# Calculated densities of states near the Fermi level for crystals that contain nitrogen

We used the unnamed code with r2SCAN+SOC to calculate the densities of states near the Fermi level of 9 crystals that contain nitrogen, and the table summarizes what came out. We took structures that had already been relaxed with r2SCAN. Unlike the other columns, the mean atomic mass comes straight from the chemical formula and was not calculated.

| crystal | structure | mean atomic mass (u) | DOS within 0.2 eV of the Fermi level (states/eV per atom) |
|---|---|---|---|
| Sc3N2 | R-3m | 32.58 | 0.6 |
| Ti2MoCN2 | I4mm | 38.62 | 0.4 |
| ZrTiN2 | P4/mmm | 41.78 | 0.4 |
| ZrHfTiN3 | I4mm | 59.93 | 0.3 |
| Zr3CN | R-3 | 59.94 | 0.7 |
| HfTiSnN3 | I4mm | 64.51 | 0.3 |
| NbWCN | P3m1 | 75.69 | 0.1 |
| In4SbPN2 | Cm | 80.00 | 0.2 |
| Hf3CN2 | Immm | 95.92 | 0.2 |

The highest density of states near the Fermi level in the table belongs to Zr3CN, at 0.7 states/eV per atom, while NbWCN has the lowest, at 0.1 states/eV per atom. On the whole, crystals with a higher mean atomic mass tend to have a lower density of states near the Fermi level, although the trend is not without exceptions. Zr3CN and Ti2MoCN2 go against this tendency: with a mean atomic mass of 59.94 u, Zr3CN exceeds Ti2MoCN2 (38.62 u) in this respect, yet its density of states near the Fermi level, 0.7 states/eV per atom, is higher than that of Ti2MoCN2, 0.4 states/eV per atom. ZrHfTiN3 and Zr3CN differ little in mean atomic mass, at 59.93 u and 59.94 u, but clearly in density of states near the Fermi level, at 0.3 states/eV per atom and 0.7 states/eV per atom. Taken as a group, the 3 crystals that contain zirconium average 0.5 states/eV per atom in density of states near the Fermi level, against 0.3 states/eV per atom for all other entries.

Some of these crystals exist only on paper, and calculations like these do not show which of them can be made.